### Crystals of space group R3c that contain selenium: band gap and formation energy

The table lists the band gap and formation energy of 12 crystals of space group R3c that contain selenium, calculated with PBEsol in GPAW 26.7.0. The mean atomic mass follows directly from the formula and is not a calculated value.

```
crystal,band gap (eV),formation energy (eV/atom),mean atomic mass (u)
LiTaSe3,0.544,-0.7653,85
CdGeSe3,0.000,-0.1969,84
FeSbSe3,0.000,-0.1499,83
AlInSe3,0.212,-0.6248,76
ZnGeSe3,0.000,-0.2195,75
CuGeSe3,0.000,-0.0839,75
Cu3AsSe3,0.227,-0.0640,72
CaGeSe3,0.958,-0.7772,70
LiNbSe3,0.450,-0.7641,67
MgGeSe3,0.161,-0.5137,67
AlGaSe3,0.193,-0.6217,67
Na3AsSe3,1.659,-0.7671,54
```

Crystals with a higher formation energy mostly have a smaller band gap. The tendency does not hold for Cu3AsSe3 against ZnGeSe3. With a formation energy of -0.0640 eV/atom against -0.2195 eV/atom, Cu3AsSe3 still has a band gap of 0.227 eV, which is larger than the 0.000 eV of ZnGeSe3. The formation energy of LiNbSe3, -0.7641 eV/atom, is close to that of Na3AsSe3, -0.7671 eV/atom. The band gap is not: 0.450 eV for LiNbSe3, 1.659 eV for Na3AsSe3.

With PBEsol, band gaps usually come out smaller than measured.